**Films with (001) faces: surface energy and mean nearest-neighbour distance**

Values of surface energy and mean nearest-neighbour distance for 7 films with (001) faces. They were calculated in UPET 0.3.1 with PET-OMat-S+D3(BJ).

| crystal | crystal structure | film | surface energy (J/m²) | mean nearest-neighbour distance (Å) |
|---|---|---|---|---|
| CdS(001) | rock salt | 5.4 Å | 0.5 | 2.64 |
| InAs(001) | Pa-3 | 11.1 Å | 0.6 | 2.62 |
| NaSi2(001) | P4_132 | 6.4 Å | 0.7 | 2.55 |
| WMo2Si6(001) | C222 | 13.2 Å | 2.4 | 2.50 |
| HfSnO4(001) | P2_1/m | 13.6 Å | 1.5 | 2.07 |
| SnO2(001) | rutile | 6.4 Å | 1.9 | 2.00 |
| GaBiO3(001) | Pcca | 9.9 Å | 1.4 | 1.91 |

For surface energy, the top value is 2.4 J/m², for WMo2Si6(001). The bottom value is 0.5 J/m², for CdS(001). Mean nearest-neighbour distance and surface energy tend to move in opposite directions. Where the mean nearest-neighbour distance is larger, the surface energy is mostly lower. An example that breaks the trend is WMo2Si6(001), whose mean nearest-neighbour distance of 2.50 Å is larger than the 1.91 Å of GaBiO3(001), but whose surface energy of 2.4 J/m² is higher than the 1.4 J/m² of GaBiO3(001).